# Worked example: density of states near the Fermi level and Fermi velocity of crystals that contain silver

We start from 16 crystals that contain silver. For each of them the table gives the density of states near the Fermi level and Fermi velocity, calculated at the rSCAN level with VASP. Each crystal structure was first relaxed with PBEsol, and the calculations started from these geometries.

```
crystal	structure	DOS within 0.2 eV of the Fermi level (states/eV per atom)	mean Fermi velocity (×10⁵ m/s)
Ag2O	CdI2 type	0.608	3.762
CrAgTe2	P-3m1	0.266	4.317
CoCu2Ag	R-3m	0.500	5.254
CuAgN	P-6m2	0.378	5.457
ScAg2	I4/mmm	0.365	5.478
AgMo	Cmmm	0.699	5.720
YAg2	I4/mmm	0.377	6.073
NiCu2Ag	R-3m	0.478	6.115
LuAg2	I4/mmm	0.337	6.745
NiAg2Sn	F-43m	0.391	8.589
AgAu	NiAs type	0.260	8.780
Cu2AgPt	R-3m	0.312	9.534
AlAg	R-3m	0.296	10.582
Ag2AuSn	F-43m	0.225	11.025
AlCuAg2	P4/mmm	0.269	11.628
Cu2AgSn	Heusler	0.208	12.880
```

Compare the Fermi velocity with the density of states near the Fermi level: where the first is higher, the second is usually lower. NiAg2Sn and CrAgTe2 go against this. The Fermi velocity is higher for NiAg2Sn (8.589 ×10⁵ m/s) than for CrAgTe2 (4.317 ×10⁵ m/s), whereas the density of states near the Fermi level of NiAg2Sn, 0.391 states/eV per atom, is higher than that of CrAgTe2, 0.266 states/eV per atom.